Calculated values: densities of states near the Fermi level of crystals of three elements

The table lists the calculated densities of states near the Fermi level of 9 crystals of three elements, obtained with r2SCAN in the unnamed code. Before the calculations, each structure was relaxed with PBE+D3(BJ). Mean atomic masses are obtained from the formulas alone and are not results of the calculations.

```
crystal  structure  mean atomic mass (u)  DOS within 0.2 eV of the Fermi level (states/eV per atom)
MoPI        P6_3mc                 84.61                                                      0.247
TaSbH8        Pmmm                 31.08                                                      0.228
NbPtTe4       P2/m                133.06                                                      0.608
ScVF6        P-31m                 26.24                                                      0.702
NbTeS        P-6m2                 84.19                                                      1.155
B4SbN3        Pmm2                 25.88                                                      0.272
NbMoS4       P-6m2                 52.85                                                      0.416
NbPtS4        P2/m                 69.37                                                      0.598
PtMoSe4      P-6m2                101.15                                                      0.509
```

No clear relation between mean atomic mass and density of states near the Fermi level appears in these data. For ScVF6 and B4SbN3, the mean atomic mass is almost the same (26.24 u, 25.88 u), while the density of states near the Fermi level differs clearly (0.702 states/eV per atom, 0.272 states/eV per atom).